### Calculated maximum zone-centre phonon frequency without LO shift and entropy at 298 K of crystals that contain strontium

This table holds calculated maximum zone-centre phonon frequency without LO shift and entropy at 298 K for 19 crystals that contain strontium. The method is PBEsol, and the program is Quantum ESPRESSO.

| crystal | structure | max. phonon at Γ, no LO shift (cm⁻¹) | entropy at 298 K (J/(K·mol of atoms)) |
|---|---|---|---|
| Sr2ZnN2 | I4/mmm | 663.1 | 28 |
| SrAuO2 | P4/mmm | 560.8 | 33 |
| SrZn2N2 | P-3m1 | 459.3 | 25 |
| SrSi2 | I4_1/amd | 436.4 | 30 |
| Sr2NCl | R-3m | 387.9 | 32 |
| SrSi | Cmcm | 353.4 | 34 |
| SrZnAsF | P4/nmm | 292.3 | 34 |
| SrF2 | fluorite | 280.9 | 27 |
| SrZnSbF | P4/nmm | 259.5 | 38 |
| SrPd2 | cubic Laves | 227.4 | 40 |
| SrCd2Ge2 | I4/mmm | 212.7 | 46 |
| BaSrCl4 | P4/mmm | 200.2 | 39 |
| SrIr2 | cubic Laves | 196.8 | 44 |
| SrCl2 | fluorite | 180.3 | 38 |
| SrAuSb | P6_3/mmc | 157.0 | 48 |
| SrCd2Sb2 | P-3m1 | 140.1 | 48 |
| SrSe | rock salt | 137.0 | 41 |
| SrCd | CsCl type | 106.2 | 51 |
| SrHg | CsCl type | 90.0 | 54 |

The entropy at 298 K is highest for SrHg, at 54 J/(K·mol of atoms), and lowest for SrZn2N2, at 25 J/(K·mol of atoms). By and large, the crystals with the higher maximum zone-centre phonon frequency without LO shift are those with the lower entropy at 298 K. Against this tendency, the maximum zone-centre phonon frequency without LO shift of SrAuO2 exceeds that of SrF2 (560.8 cm⁻¹ against 280.9 cm⁻¹), while its entropy at 298 K is higher: 33 J/(K·mol of atoms) against 27 J/(K·mol of atoms). The 3 crystals that contain nitrogen have a mean entropy at 298 K of 28 J/(K·mol of atoms). The others average 40 J/(K·mol of atoms).